For 12 point defects in crystals that contain indium, the maximum gap near the Fermi level and maximum shift of a host atom were calculated with PBEsol using Quantum ESPRESSO 7.5. The values are given below.

| crystal | crystal structure | defect | max. gap near the Fermi level (eV) | max. shift of a host atom (Å) |
|---|---|---|---|---|
| AlIn3N4 | P3m1 | N vacancy (site 4 of 4), cell of 31 atoms | 1.01 | 0.09 |
| GaInP2 | P3m1 | P vacancy (next to 3 Ga and 1 In), cell of 35 atoms | 0.25 | 0.85 |
| GaInCu2O4 | P2/m | O vacancy (next to 1 Cu, 1 Ga and 2 In), cell of 31 atoms | 1.26 | 0.46 |
| YInTeSe | R3m | Te vacancy, cell of 27 atoms | 0.69 | 1.00 |
| InAs | wurtzite | As vacancy, +2% biaxial strain in the (0001) plane, cell of 35 atoms | 0.37 | 0.71 |
| Y2Sc2InN5 | C2/m | Sc-on-Y antisite, cell of 30 atoms | 0.73 | 0.08 |
| Sc5InN6 | P-3m1 | In-on-Sc antisite (site 1 of 3), cell of 36 atoms | 0.42 | 0.08 |
| Sc4InN5 | R-3m | N vacancy (site 2 of 3), cell of 29 atoms | 0.60 | 0.10 |
| AlIn2N3 | Cmc2_1 | Al interstitial, cell of 37 atoms | 0.67 | 1.07 |
| Sc2AlInO6 | R3 | Sc interstitial, cell of 41 atoms | 2.42 | 0.75 |
| GaInN2 | R3m | In-on-Ga antisite, cell of 28 atoms | 0.23 | 0.16 |
| AlInAs2 | Cm | In vacancy (site 2 of 3), cell of 23 atoms | 0.55 | 0.45 |

No clear relation between maximum shift of a host atom and maximum gap near the Fermi level is seen in this table. Averaged over the 6 crystals that contain nitrogen, the maximum shift of a host atom comes to 0.26 Å, while the other crystals give a mean of 0.70 Å.